Using LDA in GPAW 26.7.0, we obtained the maximum atomic spin moments of 10 crystals that contain vanadium. The table shows them. Structural relaxation was done separately, with PBE+D3(BJ). Mean atomic masses are taken from the formula alone.

```
crystal            max. spin moment of an atom (μB)  mean atomic mass (u)
VPt2Se6 (C2/m)                                  1.3                 101.7
VTeSe (P-6m2)                                   0.4                  85.8
VPtSe2S2 (P3m1)                                 1.0                  78.0
ZrHfTaVTe8 (P2/m)                               1.3                 126.9
VGaSe2S2 (P2/m)                                 0.0                  57.1
HfVPtTe6 (P3m1)                                 1.5                 132.2
ScVTe10 (Amm2)                                  0.9                 114.3
VPtTe4 (P2/m)                                   1.4                 126.1
NbVMo2S8 (P-6m2)                                0.0                  49.4
VSn4SeS9 (P3m1)                                 1.1                  59.6
```

The mean maximum atomic spin moment is 1.3 μB among the 4 crystals that contain platinum and 0.6 μB among the remaining ones. The mean atomic mass largely follows the maximum atomic spin moment. Crystals with a larger maximum atomic spin moment mostly show a higher mean atomic mass. VSn4SeS9 and VTeSe go against this trend. The maximum atomic spin moment of VSn4SeS9 is larger (1.1 μB against 0.4 μB). Yet its mean atomic mass is lower: 59.6 u against 85.8 u.